We calculated the birefringence, shear modulus and refractive index of 7 crystals of space group P4/mmm. The method was PBEsol, and the program was Quantum ESPRESSO 7.5.

```json
[
  {"crystal": "Rb4HCl3", "birefringence, extraordinary less ordinary index": -0.01, "shear modulus (GPa)": 8.5, "long-wavelength refractive index": 1.58},
  {"crystal": "CsKF2", "birefringence, extraordinary less ordinary index": 0.00, "shear modulus (GPa)": 12.9, "long-wavelength refractive index": 1.50},
  {"crystal": "YHF2", "birefringence, extraordinary less ordinary index": 0.19, "shear modulus (GPa)": 25.7, "long-wavelength refractive index": 1.54},
  {"crystal": "NaLiH2", "birefringence, extraordinary less ordinary index": -0.01, "shear modulus (GPa)": 27.1, "long-wavelength refractive index": 1.91},
  {"crystal": "Li4SeS", "birefringence, extraordinary less ordinary index": 0.00, "shear modulus (GPa)": 30.0, "long-wavelength refractive index": 2.05},
  {"crystal": "Mg2SeS", "birefringence, extraordinary less ordinary index": -0.01, "shear modulus (GPa)": 48.9, "long-wavelength refractive index": 2.47},
  {"crystal": "Ba2ZrSnO6", "birefringence, extraordinary less ordinary index": 0.01, "shear modulus (GPa)": 97.2, "long-wavelength refractive index": 2.19}
]
```

Of all crystals listed, Ba2ZrSnO6 has the highest shear modulus (97.2 GPa). Rb4HCl3 has the lowest shear modulus (8.5 GPa). Crystals with a higher refractive index tend to have a higher shear modulus. The trend is not strict.

Compare Rb4HCl3 with CsKF2. The refractive index is 1.58 for Rb4HCl3 and 1.50 for CsKF2. The shear modulus, however, is 8.5 GPa for Rb4HCl3 and 12.9 GPa for CsKF2, so that of Rb4HCl3 is lower. The mean shear modulus is 20.4 GPa for the 3 crystals that contain hydrogen. It is 47.2 GPa for all other crystals listed.